# Films with (11-20) faces, computed electron affinity and minimum direct gap

This table holds calculated electron affinity and minimum direct gap for 17 films with (11-20) faces. The calculations used PBEsol as implemented in GPAW with local orbitals.

```
crystal	crystal structure	film	electron affinity (eV)	minimum direct gap (eV)
GeTe(11-20)	R3m	6.2 Å	4.2	0.7
ZnS(11-20)	wurtzite	5.7 Å	3.4	2.8
In2SbAs(11-20)	P3m1	8.9 Å	3.8	1.1
GeS(11-20)	R3m	22.6 Å	4.1	0.6
AlCuO2(11-20)	P6_3/mmc	4.3 Å	3.2	1.3
ZnSiSbAs(11-20)	–	8 Å, As at the surface	4.5	0.6
Pb2SeS(11-20)	R-3m	8.5 Å	3.4	1.2
ZnHgS2(11-20)	P3m1	5.9 Å	4.2	1.8
GaCuS2(11-20)	P3m1	7.5 Å	4.1	1.0
LiCuBrCl(11-20)	P3m1	11.6 Å	2.7	2.2
GaAgTeSe(11-20)	P3m1	7.7 Å	4.3	1.2
Zn3SeS2(11-20)	P3m1	5.8 Å	3.7	2.3
InAuTe2(11-20)	P3m1	6.8 Å	4.3	0.7
In2SbP(11-20)	R3m	8.8 Å	3.8	1.0
Cd2HgTe2Se(11-20)	P3m1	9.0 Å	4.1	1.1
AlGaSbAs(11-20)	R3m	8.3 Å	4.0	1.1
Al2B3SbN6(11-20)	–	8 Å, Sb at the surface	2.5	2.5
```

Averaged over the 4 crystals that contain zinc, the minimum direct gap is 1.9 eV. Averaged over the others, it is 1.2 eV. Where the electron affinity is larger, the minimum direct gap is usually smaller. ZnHgS2(11-20) runs against this: its electron affinity is larger than that of In2SbP(11-20) (4.2 eV against 3.8 eV), yet its minimum direct gap is larger (1.8 eV against 1.0 eV).